**Crystals that contain carbon: longitudinal speed of sound and formation energy**

The table below lists the longitudinal speed of sound and formation energy of 10 crystals that contain carbon, all of which I calculated with PET-MAD-S 1.6 in UPET 0.3.1.

| crystal | structure | longitudinal speed of sound (km/s) | formation energy (eV/atom) |
|---|---|---|---|
| Si2Ge9C5 | Pm | 5.014 | 0.642 |
| Ta3NbC4 | I4/mmm | 5.858 | -0.728 |
| W2SiC | P-6m2 | 5.914 | -0.077 |
| Si8Ge7C | C2 | 6.499 | 0.076 |
| Nb4CN2 | I4/mmm | 6.806 | -0.990 |
| VWC2 | Pmm2 | 7.290 | -0.300 |
| TaV3C4 | Pm-3m | 7.373 | -0.596 |
| Nb2VCN2 | P3m1 | 8.419 | -1.027 |
| Zr3Ti3C2N4 | Cm | 8.539 | -1.667 |
| ZrTi2VC4 | C2/m | 8.997 | -0.875 |

I find the highest longitudinal speed of sound for ZrTi2VC4 and the lowest for Si2Ge9C5, at 8.997 km/s and 5.014 km/s respectively. Where one crystal has a higher formation energy than another, its longitudinal speed of sound is usually lower. Compare Si8Ge7C and Ta3NbC4. Although the formation energy of Si8Ge7C (0.076 eV/atom) is higher than that of Ta3NbC4 (-0.728 eV/atom), the longitudinal speed of sound of Si8Ge7C (6.499 km/s) is higher than that of Ta3NbC4 (5.858 km/s). I cannot tell from these calculations whether every one of these crystals can be made. Some are known only on paper.